Calculated density, density of states near the Fermi level and lattice parameter a of crystals of space group P3m1 that contain nitrogen

The table lists the density, density of states near the Fermi level and lattice parameter a of 12 crystals of space group P3m1 that contain nitrogen, calculated with vdW-DF-cx in SIESTA.

| crystal | density (g/cm³) | DOS within 0.2 eV of the Fermi level (states/eV per atom) | a (Å) |
|---|---|---|---|
| TiMo3CN3 | 8.15 | 0.31 | 2.8616 |
| ZrMoCN | 7.73 | 0.70 | 3.0339 |
| HfTi2MoN4 | 8.76 | 0.57 | 2.9532 |
| Al3SbN2 | 4.11 | 0.20 | 3.1114 |
| AlGaSbN | 5.18 | 0.26 | 3.1680 |
| HfMo2CN2 | 10.62 | 0.48 | 3.0865 |
| AlGaAsN | 4.53 | 0.14 | 3.6097 |
| Zr2HfCN2 | 9.16 | 0.29 | 3.2505 |
| HfV2CN2 | 9.06 | 0.59 | 3.0480 |
| TaWN | 16.42 | 0.58 | 3.0393 |
| Al3PN2 | 2.88 | 0.12 | 3.3200 |
| HfTi2CN2 | 8.35 | 0.36 | 3.0962 |

The highest density in the table belongs to TaWN (16.42 g/cm³). The lowest belongs to Al3PN2 (2.88 g/cm³). The table shows a tendency for density of states near the Fermi level and density to increase together: where the density of states near the Fermi level is higher, the density is mostly higher. ZrMoCN and Zr2HfCN2 run against this tendency. The density of states near the Fermi level of ZrMoCN is higher (0.70 states/eV per atom against 0.29 states/eV per atom), yet its density is lower (7.73 g/cm³ against 9.16 g/cm³). With density of states near the Fermi level values of 0.59 states/eV per atom and 0.58 states/eV per atom, HfV2CN2 and TaWN are close in this respect. Their density, however, is 9.06 g/cm³ and 16.42 g/cm³ respectively. The 4 crystals that contain aluminium have a mean density of 4.17 g/cm³, compared with 9.78 g/cm³ for the rest.